### Table of calculated densities for crystals of two elements

We calculated the densities of 12 crystals of two elements using PBEsol as implemented in VASP 6.6.1, and the results are collected in the following table. The column of mean atomic masses is derived from the formulas and is not a result of the calculations.

<table>
<tr><th>crystal</th><th>structure</th><th>density (g/cm³)</th><th>mean atomic mass (u)</th></tr>
<tr><td>Ta2W3</td><td>Fmmm</td><td>18.51</td><td>182.68</td></tr>
<tr><td>Al3Pt5</td><td>Pbam</td><td>15.24</td><td>132.04</td></tr>
<tr><td>YbPd5</td><td>P6/mmm</td><td>11.38</td><td>117.53</td></tr>
<tr><td>ZnAg</td><td>WC type</td><td>9.35</td><td>86.62</td></tr>
<tr><td>Nb3Ag</td><td>Fm-3m</td><td>9.26</td><td>96.65</td></tr>
<tr><td>Ti3W</td><td>P2/m</td><td>8.47</td><td>81.86</td></tr>
<tr><td>MnTe2</td><td>Pa-3</td><td>8.28</td><td>103.38</td></tr>
<tr><td>CrN</td><td>I4/mmm</td><td>6.49</td><td>33.00</td></tr>
<tr><td>Ba2Sn3</td><td>Immm</td><td>6.06</td><td>126.16</td></tr>
<tr><td>Ge4C</td><td>Imma</td><td>5.46</td><td>60.51</td></tr>
<tr><td>VN</td><td>zinc blende</td><td>5.11</td><td>32.47</td></tr>
<tr><td>MnS2</td><td>Pnma</td><td>4.23</td><td>39.69</td></tr>
</table>

A higher density is mostly found in crystals whose mean atomic mass is also higher. For Ba2Sn3 and ZnAg the tendency does not hold. With 126.16 u, the mean atomic mass of Ba2Sn3 is higher than the 86.62 u of ZnAg, yet its density, 6.06 g/cm³, is lower than 9.35 g/cm³. Despite heavier atoms, Ba2Sn3 is less dense than ZnAg. The reason is its larger volume per atom, 34.6 Å³ compared with 15.4 Å³ for ZnAg. Among the crystals in the table, Ta2W3 has the highest density (18.51 g/cm³), whereas MnS2 has the lowest (4.23 g/cm³).